Calculated maximum zone-centre phonon frequency without LO shift, volume per atom, density of states near the Fermi level and minimum optical phonon frequency are given below for 11 crystals of two elements. All values were obtained with LDA using CP2K.

| crystal | structure | max. phonon at Γ, no LO shift (cm⁻¹) | volume per atom (Å³) | DOS within 0.2 eV of the Fermi level (states/eV per atom) | min. optical phonon at Γ (cm⁻¹) |
|---|---|---|---|---|---|
| Ni3P | Cu3Au type | 327.5 | 9.99 | 0.94 | 142 |
| Ca3Al | Fm-3m | 200.6 | 29.51 | 0.74 | 125 |
| AgSn | P-3m1 | 159.5 | 21.02 | 0.42 | 16 |
| TiTe2 | CdI2 type | 277.4 | 25.39 | 0.46 | 103 |
| Al2Mo | antifluorite | 289.8 | 17.60 | 1.22 | 258 |
| Al2Ni | CdI2 type | 371.6 | 12.93 | 0.37 | 178 |
| In2Cu | antifluorite | 164.0 | 19.92 | 0.33 | 128 |
| YPb3 | Cu3Au type | 128.7 | 26.43 | 0.50 | 69 |
| SnSb | P6/mmm | 130.9 | 26.90 | 0.49 | 26 |
| LaAl6 | Pm-3m | 598.7 | 29.98 | 0.46 | −103 |
| CoSe | NiAs type | 253.9 | 13.73 | 0.91 | 110 |

As a rule, though not always, a higher minimum optical phonon frequency comes with a smaller volume per atom. Ca3Al does not follow this pattern: its minimum optical phonon frequency is higher than that of AgSn (125 cm⁻¹ against 16 cm⁻¹), yet its volume per atom is larger (29.51 Å³ against 21.02 Å³). The volume per atom ranges from 9.99 Å³ for Ni3P to 29.98 Å³ for LaAl6. Where a phonon frequency is shown with a minus sign, it is imaginary, and the structure cannot be regarded as stable in this form.